Calculated density and volume per atom of crystals of three elements

The following 12 crystals of three elements are shown with density and volume per atom. The calculations used PBE and were run in CP2K. The mean atomic mass needs no calculation. The formula alone fixes it.

| crystal | density (g/cm³) | mean atomic mass (u) | volume per atom (Å³) |
|---|---|---|---|
| Sr2AsH (P4/mmm) | 3.85 | 62.8 | 27.1 |
| AlSb2P3 (P-6m2) | 3.89 | 60.6 | 25.9 |
| SiGe4Sn (Imm2) | 4.75 | 72.9 | 25.5 |
| Cd2AsCl (R-3m) | 5.59 | 83.8 | 24.9 |
| HgPSe2 (R-3m) | 7.24 | 97.4 | 22.3 |
| Ti2SiGe3 (C222) | 6.00 | 57.0 | 15.8 |
| MgSnO3 (cubic perovskite) | 4.78 | 38.2 | 13.3 |
| TaNb3N4 (Pm) | 8.15 | 64.5 | 13.1 |
| YScO3 (P3m1) | 4.80 | 36.4 | 12.6 |
| Sc3InN4 (C2/m) | 5.32 | 38.2 | 11.9 |
| TiZnO3 (cubic perovskite) | 4.72 | 32.2 | 11.3 |
| Co4Si3Ge (R3) | 7.23 | 49.1 | 11.3 |

Crystals that contain oxygen, 3 of them, have a mean volume per atom of 12.4 Å³. The remaining ones have a mean of 19.8 Å³. A higher mean atomic mass goes with a larger volume per atom in most cases here. Compare HgPSe2 and Sr2AsH. The mean atomic mass is higher for HgPSe2 (97.4 u) than for Sr2AsH (62.8 u). The volume per atom is smaller for HgPSe2 (22.3 Å³) than for Sr2AsH (27.1 Å³).